Crystals that contain silver: formation energy, product of resistivity and mean free path and volume per atom

For 20 crystals that contain silver, the formation energy, product of resistivity and mean free path and volume per atom below were calculated with PBEsol in GPAW 26.7.0.

```
crystal             formation energy (eV/atom)  resistivity × mean free path (×10⁻¹⁶ Ω m²)  volume per atom (Å³)
AgRh3 (Cu3Au type)                       0.285                                       4.794                 14.34
AgRhIr2 (P3m1)                           0.149                                       5.891                 14.52
AgRh3 (P4/mmm)                           0.132                                       6.115                 14.39
Al3Ag (I4/mmm)                           0.010                                       6.749                 16.49
AgIrRuMo (P3m1)                          0.164                                       7.635                 14.74
AgW3 (Cu3Au type)                        0.494                                       8.139                 15.63
AgPt (WC type)                          -0.034                                       8.442                 15.68
AlAg3 (Fm-3m)                           -0.071                                       8.612                 16.29
NiCu2Ag (P4mm)                           0.111                                       8.742                 12.48
Ag3Rh (Cu3Au type)                       0.231                                       9.034                 15.85
MgAg (CsCl type)                        -0.255                                       9.123                 17.68
AlCuAg (P3m1)                           -0.035                                       9.161                 14.61
InAg3 (P-3m1)                            0.028                                       9.608                 18.14
AgIrW2 (Pmm2)                            0.210                                      10.018                 15.15
ZrAlCuAg (P4mm)                         -0.211                                      10.305                 16.16
LiAg2Ge (Heusler)                       -0.181                                      11.611                 15.68
Li2AgSn (F-43m)                         -0.402                                      11.961                 17.08
ZrAg (P4/nmm)                           -0.163                                      12.728                 19.32
TiAg (P4/nmm)                           -0.085                                      13.104                 16.60
NbAlCuAg (P4mm)                         -0.117                                      14.300                 14.99
```

Product of resistivity and mean free path and formation energy mostly move in opposite directions here. One exception: AgIrW2 has a larger product of resistivity and mean free path than AgPt (10.018 ×10⁻¹⁶ Ω m² against 8.442 ×10⁻¹⁶ Ω m²), while its formation energy is higher (0.210 eV/atom against -0.034 eV/atom).